**Computed maximum atomic spin moments for crystals of three elements**

The following table gives calculated values of maximum atomic spin moments for 19 crystals of three elements. The calculations were carried out in FLEUR at the LDA level. The geometries entering the calculations had been obtained earlier by relaxation with r2SCAN. The mean atomic mass in the table is not a result of the calculations but follows directly from the chemical formula.

| crystal | mean atomic mass (u) | max. spin moment of an atom (μB) |
|---|---|---|
| ZrMnO3 (R3c) | 39 | 4.2 |
| RbMnBi (P4/nmm) | 116 | 4.0 |
| MnFeBi (P-62m) | 107 | 3.4 |
| Fe2CoSi (F-43m) | 50 | 2.5 |
| VAlO3 (cubic perovskite) | 25 | 2.1 |
| Co2NiPt (Pmmm) | 93 | 1.7 |
| VClF3 (cubic perovskite) | 29 | 1.5 |
| NbVO4 (I-4m2) | 35 | 1.5 |
| CsNiCl3 (P6_3/mmc) | 60 | 1.4 |
| TiV3O8 (P2/m) | 27 | 0.9 |
| VPtSi (half-Heusler) | 91 | 0.9 |
| CoPtMo2 (P3m1) | 111 | 0.8 |
| CoIrMo2 (P3m1) | 111 | 0.7 |
| MgVN2 (P6_3/mmc) | 26 | 0.3 |
| V2AlB2 (Cmmm) | 30 | 0.0 |
| AlNiCu3 (Cm) | 55 | 0.0 |
| Ga2Ni9Ge (P-3m1) | 62 | 0.0 |
| Ti3WO8 (C2/m) | 38 | 0.0 |
| Ti2CoW (P4/mmm) | 85 | 0.0 |

Sorting the crystals by maximum atomic spin moment does not bring their mean atomic mass into any recognizable order. The 3 crystals that contain manganese have a mean maximum atomic spin moment of 3.9 μB, while the remaining crystals average 0.9 μB.